Table of density and lattice parameter a for crystals of space group I4/mmm that contain antimony

The following values of density and lattice parameter a for 12 crystals of space group I4/mmm that contain antimony are calculated, not measured. The calculations used PBE as implemented in GPAW 26.7.0. Mean atomic masses are taken from the chemical formula rather than from the calculations.

| crystal | mean atomic mass (u) | density (g/cm³) | a (Å) |
|---|---|---|---|
| Ti2Sb | 72 | 6.358 | 3.914 |
| Pt3Sb | 177 | 17.079 | 3.987 |
| LuZrSb | 129 | 8.791 | 4.248 |
| Sb2TeS2 | 87 | 5.596 | 4.519 |
| LiAu2Sb2 | 129 | 8.324 | 4.651 |
| Ca4Sb2O | 60 | 3.838 | 4.710 |
| Sr4Sb2O | 87 | 4.649 | 5.005 |
| Si2Sb2O | 63 | 3.832 | 5.131 |
| Ba2Sb | 132 | 4.978 | 5.274 |
| Sb2O5 | 46 | 4.082 | 5.334 |
| Ga3SbS4 | 57 | 4.690 | 5.468 |
| K5Sr2Sb3 | 74 | 2.878 | 5.739 |

The largest lattice parameter a here belongs to K5Sr2Sb3 (5.739 Å), and the smallest to Ti2Sb (3.914 Å). As a rule, though not always, a higher density comes with a smaller lattice parameter a. The tendency does not hold for Ba2Sb and Ca4Sb2O. Although Ba2Sb has a higher density (4.978 g/cm³, against 3.838 g/cm³ for Ca4Sb2O), its lattice parameter a of 5.274 Å is larger than the 4.710 Å of Ca4Sb2O.

As PBE generally overestimates volumes slightly, the densities given here are likely to be a little too low.